Listed here are the volume per atom, effective hole mass and maximum atomic spin moment of 7 crystals that contain gadolinium, as obtained from PBEsol calculations run in VASP 6.6.1. Unlike the other columns, the mean atomic mass is taken from the formula, not from the calculations.

| crystal | volume per atom (Å³) | hole mass (mₑ) | mean atomic mass (u) | max. spin moment of an atom (μB) |
|---|---|---|---|---|
| GdGa3O6 (Cm) | 12.1 | 1.5 | 46.24 | 6.8 |
| LaGdO3 (P3m1) | 14.9 | 1.3 | 68.83 | 6.8 |
| Gd2TeO2 (I4/mmm) | 19.2 | 0.4 | 94.82 | 6.8 |
| YbGdAl2O6 (P-3m1) | 11.6 | 1.2 | 48.03 | 6.8 |
| KGdTe2 (R-3m) | 35.0 | 0.3 | 112.89 | 6.8 |
| GdYO3 (P3m1) | 13.6 | 1.0 | 58.83 | 6.8 |
| GdB3O6 (C2/c) | 9.7 | 2.0 | 28.57 | 6.8 |

Of the crystals in the table, KGdTe2 has the largest volume per atom (35.0 Å³) and GdB3O6 the smallest (9.7 Å³). In most cases, the crystals with a larger volume per atom are also those with a higher mean atomic mass. Compare GdGa3O6 with YbGdAl2O6. The volume per atom of GdGa3O6 is larger (12.1 Å³ against 11.6 Å³), while its mean atomic mass is lower (46.24 u against 48.03 u), contrary to the tendency.